Computed change in volume per atom, maximum gap near the Fermi level and distance to the site's neighbours of point defects in crystals that contain phosphorus

This table gives calculated values of the change in volume per atom, maximum gap near the Fermi level and distance to the site's neighbours for 10 point defects in crystals that contain phosphorus. The calculations used PBEsol and were carried out in VASP.

```
crystal   crystal structure                                                               defect  change in volume (%)  max. gap near the Fermi level (eV)  mean distance to neighbours (Å)
AlP             zinc blende                                                             6.25% Br                 1.046                                1.03                            2.758
Ga2InP3                Imm2                      16.7% Si, −1% biaxial strain in the (001) plane                 1.726                                0.67                            2.466
CaAgPO4                Cmcm                                           Cd-doped, cell of 28 atoms                 1.340                                1.31                            2.453
GaP                wurtzite                                            C-doped, cell of 36 atoms                -2.712                                1.32                            2.017
Al4Sb3P                  Cm                                                             16.7% Te                 0.109                                0.48                            2.734
AlInP2                P-4m2                                                               10% Sn                 0.010                                1.40                            2.538
Al4SbP3                  Cm                                           Ga-doped, cell of 32 atoms                -0.109                                0.59                            2.426
LiAgP2S6                 C2                                                             8.33% As                -0.726                                0.57                            2.203
AlIn3P4               P-42m  Cd-doped, −2.4% biaxial strain in the (001) plane, cell of 32 atoms                 0.893                                1.05                            2.515
Ga3InP4               P-43m                                           Co-doped, cell of 32 atoms                -1.564                                0.32                            2.199
```

Of all the entries, AlInP2 with 10% Sn shows the largest maximum gap near the Fermi level (1.40 eV), while Co-doped Ga3InP4 shows the smallest maximum gap near the Fermi level (0.32 eV). No evident connection between the maximum gap near the Fermi level and the change in volume per atom can be discerned in these data.